## Volume per atom and density of crystals that contain antimony: calculated values

Below, 14 crystals that contain antimony are listed together with their volume per atom and density, which were obtained from PBE calculations in the unnamed plane-wave code. The mean atomic mass in the table is not a result of the calculations but follows from the formula.

```
crystal,structure,volume per atom (Å³),mean atomic mass (u),density (g/cm³)
K3SbI,P4/mmm,54.13,73.19,2.245
Li3Pt3Sb2,R-3m,38.40,106.20,4.592
GaSb5P,F-43m,36.86,101.36,4.566
YSbI6,Cmmm,36.42,121.51,5.540
MoSb2,Pn-3m,34.17,113.16,5.498
Sb2As3,R-3c,28.50,93.66,5.456
Sr3SbN,Pm-3m,28.24,79.73,4.688
In2Sb3O,P-4m2,26.32,101.82,6.425
Ag3Sb2,R-3m,24.71,113.43,7.622
CdSb2C,I-42d,24.30,91.99,6.287
PtSb3,Cu3Au type,23.63,140.09,9.844
SbSe2,I4/mmm,23.62,93.23,6.555
PtSb2,I4_1/amd,23.37,146.20,10.390
MnSb,NiAs type,17.64,88.35,8.317
```

Where the density is higher, the volume per atom is mostly smaller. Against the trend, a higher density is found for YSbI6 than for Sr3SbN (5.540 g/cm³ and 4.688 g/cm³), whereas the volume per atom of YSbI6 is larger: 36.42 Å³, compared with 28.24 Å³. YSbI6 is the denser of the two, although its volume per atom is larger. This is explained by its heavier atoms: the mean atomic mass is 121.51 u for YSbI6, against 79.73 u for Sr3SbN. Since density is the mean atomic mass divided by the volume per atom, the higher mass outweighs the larger volume.